The shear modulus and elastic constant C33 of crystals of three elements

Below are the shear modulus and elastic constant C33 of 7 crystals of three elements. All values come from calculations with MACE-MPA-0 in MACE 0.3.16.

```
crystal,structure,shear modulus (GPa),C33 (GPa)
Pb5Se4S,I4/mmm,22,99
Y2SeO2,P-3m1,55,180
SrNb3C6,R3m,53,209
YScN2,P4/nmm,136,342
NiPtRh6,P-6m2,97,354
TaSi5C6,P3m1,119,454
TiSiO4,I4_1md,141,565
```

The shear modulus mostly follows the elastic constant C33: crystals with a higher elastic constant C33 generally show a higher shear modulus. An exception can be seen in SrNb3C6 and Y2SeO2. With an elastic constant C33 of 209 GPa against 180 GPa, SrNb3C6 has the higher elastic constant C33, and still its shear modulus is lower: 53 GPa against 55 GPa for Y2SeO2. With 565 GPa, the elastic constant C33 of TiSiO4 is the highest in the table. The elastic constant C33 of Pb5Se4S, 99 GPa, is the lowest.